Crystals of space group P4/mmm that contain germanium and their calculated volume per atom, maximum zone-centre phonon frequency without LO shift and Poisson's ratio

Using GPAW 26.7.0 at the PBEsol level, the volume per atom, maximum zone-centre phonon frequency without LO shift and Poisson's ratio were computed for 10 crystals of space group P4/mmm that contain germanium, and the table below reports them.

| crystal | volume per atom (Å³) | max. phonon at Γ, no LO shift (cm⁻¹) | Poisson's ratio |
|---|---|---|---|
| CsGeI2Br | 37.814 | 65.55 | 0.2587 |
| CsGeI2Cl | 36.283 | 79.15 | 0.2612 |
| CsGeI2F | 32.289 | 131.76 | 0.2727 |
| Ge2TeSe | 23.642 | 101.98 | 0.1965 |
| Mg4GeSn | 23.457 | 303.57 | 0.2219 |
| Ge4Se3S | 20.847 | 195.18 | 0.2029 |
| HfTiGe2 | 18.305 | 262.61 | 0.3531 |
| Pd2SiGe | 14.774 | 297.19 | 0.4425 |
| TaWSi2Ge2 | 14.624 | 406.62 | 0.1855 |
| CoWSi2Ge2 | 13.429 | 384.33 | 0.2683 |

Among all entries, TaWSi2Ge2 shows the highest maximum zone-centre phonon frequency without LO shift and CsGeI2Br the lowest maximum zone-centre phonon frequency without LO shift, with values of 406.62 cm⁻¹ and 65.55 cm⁻¹ respectively. Comparing the columns shows that a lower maximum zone-centre phonon frequency without LO shift mostly accompanies a larger volume per atom, even if the pattern has exceptions. A counterexample appears with Mg4GeSn and HfTiGe2: with 23.457 Å³ against 18.305 Å³, Mg4GeSn has the larger volume per atom, and still its maximum zone-centre phonon frequency without LO shift is higher, at 303.57 cm⁻¹ compared with 262.61 cm⁻¹. With volume per atom values of 23.642 Å³ and 23.457 Å³, Ge2TeSe and Mg4GeSn are close in this respect, but their maximum zone-centre phonon frequency without LO shift values of 101.98 cm⁻¹ and 303.57 cm⁻¹ set them clearly apart.